We list below the work function, maximum atomic spin moment and mean nearest-neighbour distance of 7 films that contain cobalt. None of these numbers is measured: all come from LDA calculations run in Quantum ESPRESSO.

```
crystal        crystal structure   film  work function (eV)  max. spin moment of an atom (μB)  mean nearest-neighbour distance (Å)
Fe2Co(010)                  Cmmm  5.9 Å               5.238                             2.679                                2.368
MnCo2Si(110)             Heusler  5.8 Å               5.083                             2.954                                2.326
VAlFeCo(110)               F-43m  7.9 Å               4.944                             0.002                                2.317
Co2Pd(11-20)           CdI2 type  6.4 Å               4.917                             1.907                                2.362
CoIrRu(11-20)               P3m1  3.9 Å               4.883                             1.361                                2.395
MnCoSi(010)                 Pnma  3.5 Å               4.813                             2.647                                2.311
CrCoAs(100)               P4/nmm  5.3 Å               4.807                             2.535                                2.353
```

The mean nearest-neighbour distance ranges from 2.311 Å for MnCoSi(010) up to 2.395 Å for CoIrRu(11-20). The work function and the mean nearest-neighbour distance do not appear to be related in any clear way here.